A table of layer spacing and band gap for sheets that contain selenium

This table lists the layer spacing and band gap of 17 sheets that contain selenium. The values were calculated with PBE+D3(BJ) in the unnamed code.

| crystal | form | layer spacing (Å) | band gap (eV) |
|---|---|---|---|
| MoSeS | 5 layers | 6.250 | 0.77 |
| TiSe2 | 4 layers | 5.909 | 0.00 |
| GaSe | parallel, Se over Se | 8.594 | 1.67 |
| NbSe2 | 4 layers | 6.329 | 0.00 |
| HfTaSe4 | 2 layers | 6.104 | 0.00 |
| GeSeS | turned 180°, Se over S | 6.601 | 0.00 |
| Bi2TeSeS | 2 layers | 9.568 | 0.77 |
| Ga6TeSe3S2 | 2 layers | 7.972 | 1.44 |
| VSe2 | 4 layers | 5.992 | 0.00 |
| Sb4Te2SeS3 | 2 layers | 9.520 | 0.42 |
| GaInSe2 | turned 180°, Se over a hollow | 8.105 | 0.98 |
| ZrHf2Se6 | 2 layers | 6.091 | 0.35 |
| ZrTiTeSe3 | 3 layers | 6.193 | 0.00 |
| GaIn3Se3S | 3 layers | 8.158 | 0.86 |
| TiSnSe2S2 | 3 layers | 5.920 | 0.00 |
| NbWSe2S2 | 3 layers | 6.044 | 0.00 |
| Hf2Se3S | 3 layers | 6.052 | 0.45 |

The table spans values of the layer spacing from 5.909 Å to 9.568 Å. The top value is found for Bi2TeSeS. The bottom value is found for TiSe2. In most cases, a larger band gap goes with a larger layer spacing. One exception can be seen when Hf2Se3S is compared with GeSeS. Hf2Se3S has the larger band gap, 0.45 eV against 0.00 eV. But its layer spacing is smaller, 6.052 Å against 6.601 Å. The 4 crystals that contain tellurium have a mean layer spacing of 8.313 Å. The other crystals have a mean layer spacing of 6.627 Å.